# Point defects in crystals that contain tellurium and their gap between filled and empty levels and maximum atomic spin moment

Calculations with LDA in GPAW 26.7.0 provided the gap between filled and empty levels and maximum atomic spin moment for the 6 point defects in crystals that contain tellurium in the following table. Before these calculations, all structures had been relaxed with r2SCAN+rVV10.

```
crystal     crystal structure                                              defect  gap between filled and empty levels (eV)  max. spin moment of an atom (μB)
GeBi2Te4                 R-3m                           W-doped, cell of 28 atoms                                       0.1                               1.6
WMo2Te4Se2               P3m1                           P-doped, cell of 63 atoms                                       0.1                               0.1
Ge2Bi2Te5               P-3m1                   Ge interstitial, cell of 37 atoms                                       0.0                               0.0
WMoTe4                  P-6m2                          Fe-doped, cell of 24 atoms                                       0.0                               2.0
W2Te2SeS                 P3m1  W vacancy (next to 3 S and 3 Se), cell of 23 atoms                                       0.0                               0.0
GeSb2Te4                  R3m                           V-doped, cell of 28 atoms                                       0.0                               2.1
```

The gap between filled and empty levels and the maximum atomic spin moment show no clear relation in this table.